# A computational survey of mean nearest-neighbour distance and surface energy in films with (001) faces that contain copper

Here I report calculated mean nearest-neighbour distance and surface energy for 13 films with (001) faces that contain copper. All values come from EAM calculations carried out in LAMMPS 22 Jul 2025.

```
crystal        crystal structure    film  mean nearest-neighbour distance (Å)  surface energy (J/m²)
CuAu2(001)                  C2/c  11.4 Å                                 2.65                   1.28
Cu(001)                      fcc   7.2 Å                                 2.53                   1.34
Al2Cu(001)                  Immm   8.3 Å                                 2.61                   1.11
Cu6Ag(001)                  C2/m  11.5 Å                                 2.54                   1.65
AlCu3(001)                  Pmmn   9.0 Å                                 2.51                   1.35
Co2Ni2Cu(001)               Immm  18.6 Å                                 2.48                   2.28
NiCu4(001)                  C2/m  16.3 Å                                 2.52                   2.28
Zr2Cu(001)                I4/mmm  16.6 Å                                 2.80                   1.30
NiCu(001)                 P4/nmm  14.1 Å                                 2.52                   2.24
Al2Cu2Pt(001)               C2/m   4.5 Å                                 2.58                   1.73
Cu5Au(001)                  P2/m   6.4 Å                                 2.57                   1.31
CuAg(001)                   C2/m  12.9 Å                                 2.63                   1.20
TiCu(001)                 P4/nmm  11.7 Å                                 2.60                   1.81
```

As a rule, though not without exceptions, the crystals with a higher surface energy are those whose mean nearest-neighbour distance is smaller. An exception is found for TiCu(001) and Cu(001): the surface energy of TiCu(001) is higher (1.81 J/m² against 1.34 J/m²), yet its mean nearest-neighbour distance is larger (2.60 Å against 2.53 Å). The mean surface energy is 2.27 J/m² for the 3 crystals that contain nickel and 1.41 J/m² for those that do not.